This table holds the calculated surface energy, minimum direct gap and electron affinity of 10 films that contain sulfur. The calculations were done in VASP at the r2SCAN level.

| crystal | crystal structure | film | surface energy (J/m²) | minimum direct gap (eV) | electron affinity (eV) |
|---|---|---|---|---|---|
| SnPb4Te3S2(11-20) | R-3m | 4.4 Å | 0.2 | 1.564 | 3.38 |
| BaMoS4(001) | I4_1/a | 12.2 Å | 0.2 | 1.479 | 4.57 |
| ZnHgSeS(11-20) | R3m | 6.0 Å | 0.3 | 1.725 | 4.19 |
| CdHgS2(100) | Pmn2_1 | 4.2 Å | 0.3 | 2.206 | 3.93 |
| CdPbSeS(10-10) | P6_3mc | 3.6 Å | 0.3 | 2.017 | 3.57 |
| NaHS(100) | P2_1/m | 11.3 Å | 0.3 | 3.658 | 1.51 |
| GaInS3(11-20) | R3c | 9.5 Å | 0.4 | 1.499 | 5.28 |
| Cd3Se2S(100) | I-4m2 | 6.5 Å | 0.4 | 1.903 | 4.01 |
| SnS2(110) | I-42d | 13.6 Å | 0.6 | 1.918 | 4.86 |
| LaHS(100) | P4/nmm | 4.1 Å | 0.8 | 3.195 | 2.70 |

On the whole, a larger minimum direct gap tends to come with a smaller electron affinity. An exception: SnS2(110) has a minimum direct gap of 1.918 eV and SnPb4Te3S2(11-20) one of 1.564 eV, so the minimum direct gap of SnS2(110) is larger. Even so, the electron affinity of SnS2(110) (4.86 eV) is larger than that of SnPb4Te3S2(11-20) (3.38 eV). The minimum direct gap is largest for NaHS(100) (3.658 eV) and smallest for BaMoS4(001) (1.479 eV).